### Computed ionisation energy, band gap and electron affinity for sheets that contain selenium

The table holds 15 sheets that contain selenium with their ionisation energy, band gap and electron affinity, all calculated with LDA using GPAW with local orbitals. Geometries: relaxed earlier with PBE+D3(BJ), then kept fixed for these calculations.

<table>
<tr><th>crystal</th><th>form</th><th>ionisation energy (eV)</th><th>band gap (eV)</th><th>electron affinity (eV)</th></tr>
<tr><td>As2Se3</td><td>single layer</td><td>5.24</td><td>1.5</td><td>3.71</td></tr>
<tr><td>MoSe2</td><td>single layer</td><td>5.56</td><td>1.5</td><td>4.03</td></tr>
<tr><td>GaSe</td><td>3 layers</td><td>5.31</td><td>1.1</td><td>4.21</td></tr>
<tr><td>BiSb3Te5Se</td><td>single layer</td><td>5.05</td><td>0.7</td><td>4.36</td></tr>
<tr><td>AgBiP2Se6</td><td>2 layers</td><td>5.58</td><td>1.2</td><td>4.40</td></tr>
<tr><td>Pt3Se4S2</td><td>single layer</td><td>6.07</td><td>1.5</td><td>4.61</td></tr>
<tr><td>Sb2TeSe2</td><td>3 layers</td><td>5.09</td><td>0.3</td><td>4.79</td></tr>
<tr><td>BiSbTeSe2</td><td>turned 180°, Se over Te</td><td>5.36</td><td>0.6</td><td>4.79</td></tr>
<tr><td>GaInSeS</td><td>2 layers</td><td>5.86</td><td>1.0</td><td>4.86</td></tr>
<tr><td>InSe</td><td>3 layers</td><td>5.55</td><td>0.7</td><td>4.87</td></tr>
<tr><td>ZrHfSe4</td><td>single layer</td><td>5.63</td><td>0.2</td><td>5.40</td></tr>
<tr><td>ZrHfSe3S</td><td>single layer</td><td>5.78</td><td>0.3</td><td>5.44</td></tr>
<tr><td>HfSe2</td><td>4 layers</td><td>5.63</td><td>0.2</td><td>5.45</td></tr>
<tr><td>ZrSeS</td><td>single layer</td><td>5.93</td><td>0.4</td><td>5.49</td></tr>
<tr><td>HfSeS</td><td>3 layers</td><td>5.87</td><td>0.3</td><td>5.58</td></tr>
</table>

- Crystals with a larger band gap mostly have a smaller electron affinity, though not in every case.
- I note Pt3Se4S2 as an exception. Against GaSe, it has the larger band gap (1.5 eV against 1.1 eV), while its electron affinity is larger (4.61 eV against 4.21 eV).
- There is one more case of this kind. Although the band gap of ZrSeS (0.4 eV) is larger than that of ZrHfSe4 (0.2 eV), the electron affinity of ZrSeS is larger, 5.49 eV compared with 5.40 eV for ZrHfSe4.
- I get the smallest electron affinity for As2Se3 (3.71 eV) and the largest electron affinity for HfSeS (5.58 eV).
- Mean electron affinity: 5.47 eV over the 4 crystals that contain hafnium, 4.56 eV over all others.